Each row is one of 10 point defects in crystals that contain selenium. The columns hold maximum shift of a host atom, defect formation energy and outward shift of the neighbours. The values come from PBE+D3(BJ) calculations run in GPAW.

```
crystal     crystal structure                                                                               defect  max. shift of a host atom (Å)  defect formation energy (eV)  mean outward shift of neighbours (Å)
Se                     P3_221                                                         Se vacancy, cell of 26 atoms                           0.25                         1.412                                  -0.2
Ga2TeSe                  P3m1                                           Se vacancy (site 3 of 4), cell of 47 atoms                           0.50                         3.111                                  -0.2
NbWSe4                   Pmmn                                                   W-on-Nb antisite, cell of 24 atoms                           0.05                         0.870                                   0.0
Ga4TeSeS2                P3m1                                           Ga vacancy (site 2 of 4), cell of 31 atoms                           0.40                         2.784                                   0.0
Ga2In2SeS3               P3m1                                           Ga vacancy (site 2 of 2), cell of 31 atoms                           1.22                         2.582                                  -0.5
Ga4SeS3                  P3m1  S vacancy (site 2 of 3), −2.4% biaxial strain in the (0001) plane, cell of 31 atoms                           0.20                         2.893                                  -0.2
Hf3SeS5                  P31m                                                         Hf vacancy, cell of 26 atoms                           0.63                         7.858                                   0.1
SnSeS                    P3m1                                     Sn-on-S antisite (site 1 of 2), cell of 24 atoms                           0.10                         1.501                                   0.0
CrWSe2S2                 P3m1                                                   Cr-on-W antisite, cell of 24 atoms                           0.08                         0.382                                  -0.1
GaSe                      R3m                                    Ga-on-Se antisite (site 2 of 2), cell of 28 atoms                           0.16                         1.964                                   0.1
```

A higher defect formation energy tends to go with a larger maximum shift of a host atom. The Se vacancy in Ga2TeSe and the Ga vacancy in Ga2In2SeS3 run against this tendency. The defect formation energy of the Se vacancy in Ga2TeSe is higher, at 3.111 eV against 2.582 eV. Yet its maximum shift of a host atom is smaller, at 0.50 Å against 1.22 Å. The maximum shift of a host atom ranges from 0.05 Å for the W-on-Nb antisite in NbWSe4 to 1.22 Å for the Ga vacancy in Ga2In2SeS3.

All defects are neutral. Their energies refer to atoms exchanged with the pure elements.